## Calculated distance to the site's neighbours and density of states near the Fermi level for point defects in crystals that contain tellurium

This data set contains 14 point defects in crystals that contain tellurium. For each, VASP with PBEsol provides the calculated distance to the site's neighbours and density of states near the Fermi level.

| crystal | crystal structure | defect | mean distance to neighbours (Å) | DOS within 0.4 eV of the Fermi level (states/eV per atom) |
|---|---|---|---|---|
| In2TeC | R3m | 7.14% Zn | 2.147 | 0.13 |
| WTe2 | – | 12.5% Br, sheet | 2.733 | 0.22 |
| SnPbTe2 | Pmma | 25% In | 3.187 | 0.22 |
| ZrPt2Te3Se3 | – | 16.7% Sb, sheet | 2.766 | 0.23 |
| WMoTe4 | – | 4.17% As, sheet | 2.542 | 0.29 |
| PtTeSe | P3m1 | Bi-doped, cell of 27 atoms | 2.748 | 0.31 |
| GeSb2Te2Se2 | R-3m | As-doped, cell of 28 atoms | 2.871 | 0.33 |
| PdTeSe | P3m1 | 16.7% P | 2.443 | 0.42 |
| BiSbTe3 | C2/m | 16.7% P | 2.789 | 0.43 |
| Mo4Te5S3 | – | 20% As, sheet | 2.548 | 0.44 |
| GeSb2Te4 | R-3m | P-doped, cell of 28 atoms | 2.853 | 0.47 |
| ZrTiTe4 | – | 16.7% Nb, sheet | 2.794 | 0.50 |
| TiTeO | P3m1 | Fe-doped, cell of 27 atoms | 2.262 | 0.51 |
| Fe2TeO6 | P4_2/mnm | 4.17% P | 2.100 | 0.52 |

At 0.52 states/eV per atom, the density of states near the Fermi level of Fe2TeO6 with 4.17% P is the highest in the table. In2TeC with 7.14% Zn sits at the other end with 0.13 states/eV per atom. Knowing the distance to the site's neighbours of a crystal here tells little about its density of states near the Fermi level.